Table of maximum lasting d-shell moment and quasiparticle mass enhancement for crystals that contain titanium

The table lists maximum lasting d-shell moment and quasiparticle mass enhancement for 17 crystals that contain titanium, calculated with PBEsol+DMFT in w2dynamics. All structures had been relaxed with PBEsol before these calculations. DMFT describes the paramagnet at 600 K. Mean atomic mass: obtained from the formula, not computed.

| crystal | structure | max. lasting moment of a d shell (μB) | mass enhancement | mean atomic mass (u) |
|---|---|---|---|---|
| TiVO4 | P-42_1m | 0.8 | 2.58 | 27.1 |
| TiVO4 | I4_1md | 0.8 | 2.17 | 27.1 |
| Ti2AlN | R-3m | 0.1 | 1.19 | 34.2 |
| TiVSi4 | F222 | 0.1 | 1.15 | 35.2 |
| Ti3CoS6 | R-3 | 0.7 | 1.70 | 39.5 |
| TiAl10W | P312 | 0.4 | 1.17 | 41.8 |
| Ti2MnAl2FeNi2 | P-4m2 | 0.5 | 1.49 | 47.2 |
| Ti2SiGe | Pmc2_1 | 0.1 | 1.14 | 49.1 |
| Ti3Co4Ag | C2/m | 0.2 | 1.41 | 60.9 |
| Ti3In | Pm-3n | 0.3 | 1.29 | 64.6 |
| TiGa12 | Im-3 | 0.2 | 1.07 | 68.0 |
| TiAl5AgW2 | Fmm2 | 0.2 | 1.06 | 73.1 |
| TiPd | Pmma | 0.3 | 1.27 | 77.1 |
| TiAg3 | P6_3/mmc | 0.9 | 1.67 | 92.9 |
| HfTiAg3 | P4mm | 0.6 | 1.36 | 110.0 |
| TiIr | Pmma | 0.1 | 1.11 | 120.0 |
| TiPt | P2_1/m | 0.2 | 1.19 | 121.5 |

Of all entries, TiVO4 (P-42_1m) has the largest quasiparticle mass enhancement, 2.58, and TiAl5AgW2 the smallest quasiparticle mass enhancement, 1.06. Crystals with a larger maximum lasting d-shell moment tend to have a larger quasiparticle mass enhancement. Against the trend, TiAl10W, although its maximum lasting d-shell moment (0.4 μB) is larger than that of Ti3Co4Ag (0.2 μB), has a quasiparticle mass enhancement of 1.17, which is smaller than the 1.41 of Ti3Co4Ag. The 3 crystals that contain vanadium have a mean quasiparticle mass enhancement of 1.97, the remaining ones a mean of 1.29.